For this exercise, 8 crystals of space group R-3 that contain oxygen were calculated with PBEsol in VASP, and the table gives their mean nearest-neighbour distance, formation energy and band gap.

| crystal | mean nearest-neighbour distance (Å) | formation energy (eV/atom) | band gap (eV) |
|---|---|---|---|
| BaSnB2O6 | 1.5826 | -2.47 | 3.8 |
| HfCdO3 | 2.0755 | -2.61 | 3.0 |
| MnGeO3 | 1.9194 | -1.63 | 1.1 |
| Nd2AlGaO6 | 1.9889 | -3.04 | 0.3 |
| Li8WO6 | 1.9128 | -1.88 | 0.0 |
| CaY2CrO6 | 2.0135 | -2.98 | 0.0 |
| AlIn2RuO6 | 1.9621 | -1.70 | 0.0 |
| WMo3O8 | 2.0084 | -1.75 | 0.0 |

Comparing the mean nearest-neighbour distance and the band gap column, we find no clear trend between them.